For 14 crystals of space group I4/mmm, we collect here the volume per atom, density and formation energy as calculated with SevenNet-0 using SevenNet.

| crystal | volume per atom (Å³) | density (g/cm³) | formation energy (eV/atom) |
|---|---|---|---|
| FeNi3 | 11.0 | 8.73 | -0.054 |
| FeCo4 | 10.8 | 8.96 | 0.018 |
| Sn3Te2Se | 31.3 | 6.10 | -0.353 |
| MgZn2O3 | 10.0 | 5.61 | -1.808 |
| Co2NiSi6 | 13.0 | 4.90 | -0.455 |
| Hf2Ru3N5 | 10.7 | 11.29 | -0.366 |
| Ta2CuRh | 15.6 | 14.08 | -0.107 |
| Mg6HgO7 | 10.7 | 5.07 | -2.279 |
| Sr4P2O | 26.8 | 3.80 | -1.553 |
| Zr4CN2 | 14.5 | 6.63 | -1.282 |
| K2LaScNb4O12 | 13.3 | 5.15 | -2.574 |
| CePd2Si2 | 17.8 | 7.65 | -0.919 |
| Cd3Te2Se | 27.5 | 6.76 | -0.359 |
| SrO2 | 14.5 | 4.56 | -1.914 |

The volume per atom spans from 10.0 Å³ for MgZn2O3 up to 31.3 Å³ for Sn3Te2Se. Within this table, the formation energy and the volume per atom show no clear relation to each other. Compare Hf2Ru3N5 (formation energy -0.366 eV/atom, volume per atom 10.7 Å³) with Cd3Te2Se (formation energy -0.359 eV/atom, volume per atom 27.5 Å³): nearly equal in formation energy, yet clearly apart in volume per atom.